Values of maximum shift of a host atom, defect formation energy and outward shift of the neighbours for point defects in crystals that contain niobium

Calculations with PET-OMAD-S in UPET gave maximum shift of a host atom, defect formation energy and outward shift of the neighbours for 8 point defects in crystals that contain niobium. The table collects the results.

```
crystal   crystal structure                                                      defect  max. shift of a host atom (Å)  defect formation energy (eV)  mean outward shift of neighbours (Å)
ScNbB2               Pmc2_1                         Sc-on-Nb antisite, cell of 32 atoms                            0.0                          0.65                                  0.03
TiNbSi4                Amm2                                Ti vacancy, cell of 29 atoms                            0.2                          2.65                                 -0.09
NbReMoS6                  –  S vacancy (next to 2 Mo and 1 Nb), sheet, cell of 26 atoms                            0.1                          2.82                                  0.02
TiTaNbC3               Imm2                   C vacancy (site 2 of 3), cell of 29 atoms                            0.1                          0.61                                  0.09
TiNbAl6                C2/m  Al vacancy (next to 8 Al, 2 Nb and 2 Ti), cell of 23 atoms                            0.1                          2.19                                 -0.02
Nb2CN                  R-3m                                 N vacancy, cell of 27 atoms                            0.1                          1.59                                  0.02
TaNb3N4               P-6m2                  N vacancy (next to 6 Nb), cell of 31 atoms                            0.0                          2.32                                 -0.02
NbWO4                  Cmmm                          Nb-on-W antisite, cell of 24 atoms                            0.1                         -2.05                                  0.05
```

The defect formation energy ranges from -2.05 eV for the Nb-on-W antisite in NbWO4 to 2.82 eV for the S vacancy in NbReMoS6. The outward shift of the neighbours and the defect formation energy tend to move in opposite directions in this table. Compare the S vacancy in NbReMoS6 with the Al vacancy in TiNbAl6. The outward shift of the neighbours of the S vacancy in NbReMoS6 is larger: 0.02 Å against -0.02 Å. The defect formation energy of the S vacancy in NbReMoS6 is higher: 2.82 eV against 2.19 eV.

The energies are for neutral defects. Exchange of atoms is with the pure elements.